Crystals of space group C2/m: maximum zone-centre phonon frequency without LO shift, shear modulus and volume per atom

The following table contains calculated values of the maximum zone-centre phonon frequency without LO shift, shear modulus and volume per atom for 9 crystals of space group C2/m. The calculations were carried out in MACE with MACE-MPA-0+D3(BJ).

| crystal | max. phonon at Γ, no LO shift (cm⁻¹) | shear modulus (GPa) | volume per atom (Å³) |
|---|---|---|---|
| ZrHf4S10 | 331.09 | 25.28 | 21.66 |
| Zr3GeO8 | 753.97 | 86.76 | 12.18 |
| Ge3As2P | 323.30 | 28.64 | 22.22 |
| RbK5I6 | 128.50 | 6.41 | 43.81 |
| HfSn2Se6 | 205.54 | 15.71 | 25.34 |
| Ti2Sn3S10 | 347.17 | 26.67 | 20.64 |
| Y2Sc3N5 | 571.30 | 148.70 | 12.61 |
| LaLuO3 | 555.80 | 41.66 | 14.18 |
| K2LaLuTe4 | 143.84 | 16.48 | 35.31 |

A higher maximum zone-centre phonon frequency without LO shift tends to go with a higher shear modulus in this table. This does not hold for ZrHf4S10 and Ge3As2P. The maximum zone-centre phonon frequency without LO shift of ZrHf4S10 is higher (331.09 cm⁻¹ against 323.30 cm⁻¹), but its shear modulus is lower (25.28 GPa against 28.64 GPa). The lowest shear modulus is obtained for RbK5I6, with 6.41 GPa, and the highest for Y2Sc3N5, with 148.70 GPa.